# Crystals of space group Pmn2_1: formation energy and density of states near the Fermi level

Calculations with PBE+D3(BJ) in GPAW 26.7.0 provide the formation energy and density of states near the Fermi level of the 6 crystals of space group Pmn2_1 shown in the table below. The column of mean atomic mass is obtained from the formula of each crystal rather than from the calculations.

| crystal | formation energy (eV/atom) | mean atomic mass (u) | DOS within 0.2 eV of the Fermi level (states/eV per atom) |
|---|---|---|---|
| CuSbS2 | -0.26 | 62 | 0.1 |
| CuSbSe2 | -0.03 | 86 | 0.3 |
| WSeC | 0.46 | 92 | 0.3 |
| ZrPbPBr | -0.79 | 102 | 0.4 |
| CuSbTe2 | 0.09 | 110 | 0.5 |
| InAuSbCl | -0.22 | 117 | 0.4 |

Crystals with a higher density of states near the Fermi level tend, on the whole, to have a higher mean atomic mass as well. One departure concerns CuSbTe2 and InAuSbCl. With a density of states near the Fermi level of 0.5 states/eV per atom, CuSbTe2 exceeds InAuSbCl (0.4 states/eV per atom), while its mean atomic mass, at 110 u, is lower than that of InAuSbCl, at 117 u.